## Calculated mean nearest-neighbour distance and formation energy of crystals of three elements

The following table gives mean nearest-neighbour distance and formation energy for 12 crystals of three elements. The values were obtained with PBEsol, as implemented in GPAW. Mean atomic masses are obtained from the chemical formula, not from the calculations.

| crystal | structure | mean nearest-neighbour distance (Å) | formation energy (eV/atom) | mean atomic mass (u) |
|---|---|---|---|---|
| BaAuAs | P6_3/mmc | 2.8989 | -0.9346 | 136.41 |
| ZnCdTe2 | R3m | 2.6703 | -0.3737 | 108.25 |
| Zn3CdTe4 | P-43m | 2.6526 | -0.3878 | 102.37 |
| AlGaAg | R-3m | 2.6119 | -0.0177 | 68.19 |
| Hf3PtSi4 | Pm | 2.5826 | -0.6720 | 105.36 |
| MnCdSe2 | Cm | 2.5164 | -0.3927 | 81.32 |
| Ga3InAs4 | P-43m | 2.4922 | -0.2694 | 77.96 |
| Si3Ge4Sn3 | Cm | 2.4725 | 0.0789 | 73.09 |
| WMoN2 | Imm2 | 2.1533 | -0.4208 | 76.95 |
| Ca3WO6 | R-3 | 2.0382 | -2.8912 | 40.01 |
| LaSiB12 | P4/mmm | 1.8457 | -0.0299 | 21.19 |
| NbVO5 | P2/m | 1.7640 | -2.4214 | 31.98 |

Of the crystals listed, BaAuAs has the largest mean nearest-neighbour distance (2.8989 Å) and NbVO5 the smallest (1.7640 Å). The mean atomic mass and the mean nearest-neighbour distance tend to rise together: a higher mean atomic mass usually comes with a larger mean nearest-neighbour distance. Ga3InAs4 does not follow this tendency: its mean atomic mass is higher than that of AlGaAg (77.96 u compared with 68.19 u), yet its mean nearest-neighbour distance is smaller (2.4922 Å compared with 2.6119 Å).